For 15 crystals of space group C2/m, the table reports the minimum direct gap and effective hole mass as calculated with r2SCAN in GPAW 26.7.0. Whether all of these crystals can be made does not follow from such calculations. Some exist only on paper.

```
crystal    minimum direct gap (eV)  hole mass (mₑ)
Y2Ti2O7                        4.5             1.8
Ba4NbInO8                      3.3             1.8
MoPb2O5                        3.3             2.0
Tl2CO3                         2.9             2.3
In2Ge2O7                       2.7             1.4
LaTaPb2O6                      2.4             0.9
Mg2HgC3N6                      2.2             0.9
Pb2TeO5                        2.2             1.5
AlIn3N4                        1.7             0.8
K4AgAuBi2                      1.5             1.3
CdPb3Se4                       1.1             0.2
Sc5InN6                        0.9             0.4
Hg2Pb3S5                       0.9             0.6
TlCu7O4                        0.8             0.5
Sc3AlN4                        0.8             0.4
```

No crystal here exceeds Tl2CO3 in effective hole mass (2.3 mₑ), and none falls below CdPb3Se4 (0.2 mₑ). A larger effective hole mass generally goes along with a larger minimum direct gap in this table, although the trend is not strict. Against the trend, the minimum direct gap of TlCu7O4 is smaller than that of CdPb3Se4, 0.8 eV against 1.1 eV, although its effective hole mass is larger, 0.5 mₑ against 0.2 mₑ. The 8 crystals that contain oxygen have a mean effective hole mass of 1.5 mₑ, the others a mean of 0.7 mₑ.